# Results for crystals of three elements: net spin moment per atom and density

We calculated the net spin moment per atom and density of 6 crystals of three elements with PBE, running VASP, and the values are set out in the table below.

```
crystal    structure  net moment per atom (μB)  density (g/cm³)
Fe2Co3Ag3       Pmmm                      1.34            9.220
HfTaFe4       P6_3mc                      0.91           11.913
PrClO         P4/nmm                      0.67            5.655
HfFe6Si6      P6/mmm                      0.56            7.104
Fe3Ru3S8        R-3m                      0.38            5.340
VMoSe4          Cmmm                      0.07            6.054
```

Crystals with a larger net spin moment per atom tended to have a higher density as well. An exception was found in Fe2Co3Ag3 and HfTaFe4. Although the net spin moment per atom was larger for Fe2Co3Ag3 (1.34 μB) than for HfTaFe4 (0.91 μB), the density of Fe2Co3Ag3 was lower: 9.220 g/cm³ against 11.913 g/cm³.

PBE usually gives volumes slightly larger than measured, and so densities slightly too low.